For each of 7 point defects in crystals that contain sulfur, the table gives the maximum gap near the Fermi level and maximum atomic spin moment as calculated with r2SCAN+rVV10 in VASP. The crystal structures used here had been relaxed beforehand with r2SCAN+D3(BJ).

```
crystal,crystal structure,defect,max. gap near the Fermi level (eV),max. spin moment of an atom (μB)
SbSI,Pnma,"Ge-doped, cell of 24 atoms",1.05,0.227
Sb2S3,Pnma,"Bi-doped, cell of 40 atoms",0.40,0.359
Ga3InS4,P3m1,"P-doped, cell of 32 atoms",1.08,0.181
GaS,R-3m,"Ge-doped, cell of 28 atoms",1.11,0.168
GeS2,P4_2/nmc,"Bi-doped, cell of 24 atoms",0.92,0.177
SnS2,R-3m,"Rh-doped, cell of 36 atoms",1.09,0.185
SnSeS,P2_1/m,"P-doped, cell of 24 atoms",0.48,0.283
```

The maximum gap near the Fermi level and the maximum atomic spin moment tend to move in opposite directions in this set. An exception to this is Rh-doped SnS2. Its maximum gap near the Fermi level (1.09 eV) is larger than that of Bi-doped GeS2 (0.92 eV), yet its maximum atomic spin moment (0.185 μB) is larger than the 0.177 μB of Bi-doped GeS2. The maximum gap near the Fermi level is largest for Ge-doped GaS (1.11 eV) and smallest for Bi-doped Sb2S3 (0.40 eV).